Listed below are 12 point defects in crystals that contain nitrogen with their maximum atomic spin moment and maximum gap near the Fermi level. All values were computed with LDA using CP2K. The atomic positions and cell shapes come from an earlier relaxation with PBEsol.

| crystal | crystal structure | defect | max. spin moment of an atom (μB) | max. gap near the Fermi level (eV) |
|---|---|---|---|---|
| MgScGaSnN4 | Pm | Si-doped, +3.6% biaxial strain in the (100) plane, cell of 32 atoms | 0.67 | 0.22 |
| GaInN2 | P-4m2 | Ga vacancy, −0.5% biaxial strain in the (001) plane, cell of 31 atoms | 0.62 | 0.25 |
| V3Ga3N8 | Pm | Si-doped, cell of 28 atoms | 1.10 | 0.31 |
| Ga2InN3 | I-4m2 | Ga vacancy, +2% biaxial strain in the (001) plane, cell of 29 atoms | 0.70 | 0.36 |
| ScAlGa2N4 | P-42m | 12.5% C | 0.65 | 1.56 |
| MgGeN2 | R-3m | C-doped, cell of 28 atoms | 0.41 | 1.65 |
| YAl3N4 | Cm | 12.5% C | 0.65 | 1.95 |
| GaAl3N4 | C222 | Ga vacancy, −2.4% biaxial strain in the (110) plane, cell of 31 atoms | 0.70 | 2.02 |
| Si3N4 | P31c | N vacancy (site 4 of 4), cell of 27 atoms | 0.26 | 2.77 |
| Si3Ge3N8 | C2 | Al-doped, cell of 28 atoms | 0.10 | 2.77 |
| AlN | wurtzite | Ge-doped, cell of 36 atoms | 0.38 | 3.35 |
| BN | – | Zn-doped, sheet, cell of 32 atoms | 0.22 | 3.89 |

Of the crystals listed, Si-doped V3Ga3N8 has the largest maximum atomic spin moment (1.10 μB) and Al-doped Si3Ge3N8 the smallest (0.10 μB). Crystals with a larger maximum gap near the Fermi level tend to have a smaller maximum atomic spin moment.

The trend does not hold for the Ga vacancy in GaAl3N4 relative to the Ga vacancy in GaInN2: maximum gap near the Fermi level 2.02 eV against 0.25 eV, maximum atomic spin moment 0.70 μB against 0.62 μB. The crystal with the larger maximum gap near the Fermi level thus has the larger maximum atomic spin moment. Within the table, the 6 crystals that contain gallium show a mean maximum atomic spin moment of 0.74 μB, compared with 0.34 μB for those that do not.